So what's in the table: 7 point defects in crystals that contain oxygen, with outward shift of the neighbours and maximum shift of a host atom for each, worked out using PET-OMat-S in UPET.

| crystal | crystal structure | defect | mean outward shift of neighbours (Å) | max. shift of a host atom (Å) |
|---|---|---|---|---|
| Zr3HfO8 | Pmm2 | O vacancy (site 3 of 6), cell of 23 atoms | -0.067 | 0.115 |
| ScGaCu2O4 | P-3m1 | Sc vacancy, cell of 31 atoms | 0.154 | 0.154 |
| MgZn2O3 | P-3m1 | Mg-on-Zn antisite, +3% biaxial strain in the (0001) plane, cell of 24 atoms | -0.022 | 0.030 |
| Na6WSnO8 | P2 | Sn-on-Na antisite (site 1 of 6), cell of 32 atoms | 0.000 | 0.155 |
| GaIn3O6 | R3 | In vacancy (site 1 of 3), cell of 39 atoms | 0.173 | 0.196 |
| NbVO4 | I4_1md | Nb-on-V antisite, cell of 36 atoms | -0.029 | 0.141 |
| TiNbO4 | Pmma | Ti vacancy, cell of 23 atoms | 0.203 | 0.462 |

There's a general trend here: the larger the maximum shift of a host atom, the larger the outward shift of the neighbours, more or less. The O vacancy in Zr3HfO8 and the Mg-on-Zn antisite in MgZn2O3 don't follow the trend. The maximum shift of a host atom of the O vacancy in Zr3HfO8 is 0.115 Å, that of the Mg-on-Zn antisite in MgZn2O3 0.030 Å, yet the O vacancy in Zr3HfO8 has the smaller outward shift of the neighbours: -0.067 Å against -0.022 Å. The Sc vacancy in ScGaCu2O4 and the Sn-on-Na antisite in Na6WSnO8 have nearly the same maximum shift of a host atom, 0.154 Å and 0.155 Å, but their outward shift of the neighbours differs clearly: 0.154 Å against 0.000 Å. The range of maximum shift of a host atom runs from 0.030 Å for the Mg-on-Zn antisite in MgZn2O3 up to 0.462 Å for the Ti vacancy in TiNbO4.